# Calculated change in volume per atom and distance to the site's neighbours for point defects in crystals that contain protactinium

The table below lists the change in volume per atom and distance to the site's neighbours of 8 point defects in crystals that contain protactinium, all calculated with PBEsol in the unnamed code.

\begin{tabular}{lrrrr}
\hline
crystal & crystal structure & defect & change in volume (\%) & mean distance to neighbours (Å) \\
\hline
Pa & fcc & Hf-doped, cell of 27 atoms & -0.418 & 3.218 \\
Pa3Sb4 & I-43d & Hf-doped, cell of 28 atoms & -1.015 & 3.050 \\
PaPt3 & P6\_3/mmc & Hf-doped, cell of 24 atoms & -1.611 & 2.877 \\
PaIr3 & P4/mmm & Ru-doped, +2.4\% biaxial strain in the (001) plane, cell of 32 atoms & -0.031 & 2.875 \\
PaInRu2 & I4/mmm & 12.5\% Sn, −0.8\% biaxial strain in the (001) plane & 0.581 & 2.835 \\
PaSO & half-Heusler & As-doped, cell of 24 atoms & 2.016 & 2.715 \\
PaN & rock salt & Y-doped, cell of 54 atoms & -0.207 & 2.445 \\
PaNa3F8 & I4/mmm & 6.25\% O & 1.013 & 2.436 \\
\hline
\end{tabular}

Sorting the table by change in volume per atom shows the distance to the site's neighbours mostly falling, so crystals with a larger change in volume per atom usually have a smaller distance to the site's neighbours. Hf-doped Pa and Hf-doped PaPt3 break the pattern: Hf-doped Pa has the larger change in volume per atom of the two (-0.418 % versus -1.611 %), and still its distance to the site's neighbours (3.218 Å) is larger than that of Hf-doped PaPt3 (2.877 Å). PaInRu2 with 12.5% Sn and Y-doped PaN also go against the tendency. The change in volume per atom of PaInRu2 with 12.5% Sn is larger at 0.581 %, compared with -0.207 % for Y-doped PaN, but its distance to the site's neighbours is larger, 2.835 Å against 2.445 Å.